# Results for crystals with the fcc structure: Fermi velocity and density of states near the Fermi level

The Fermi velocity and density of states near the Fermi level of 9 crystals with the fcc structure were computed with Elk, using WC+SOC, and are shown in the following table. The crystal structures had been relaxed with PBE before these calculations.

```
crystal,mean Fermi velocity (×10⁵ m/s),DOS within 0.2 eV of the Fermi level (states/eV per atom)
Ti,3.4,1.725
Ni,2.8,1.708
Pt,3.8,1.665
Ta,5.1,1.347
Co,3.6,1.198
Ru,6.7,1.092
Sb,13.2,0.706
Au,12.5,0.313
Ag,13.8,0.282
```

- On the whole, a higher Fermi velocity goes together with a lower density of states near the Fermi level in this table.
- One exception is Ti. Its Fermi velocity is higher than that of Ni (3.4 ×10⁵ m/s against 2.8 ×10⁵ m/s), and still its density of states near the Fermi level, at 1.725 states/eV per atom, is higher than that of Ni, at 1.708 states/eV per atom.
- No crystal in the table exceeds the density of states near the Fermi level of Ti, which is 1.725 states/eV per atom, and none falls below that of Ag, which is 0.282 states/eV per atom.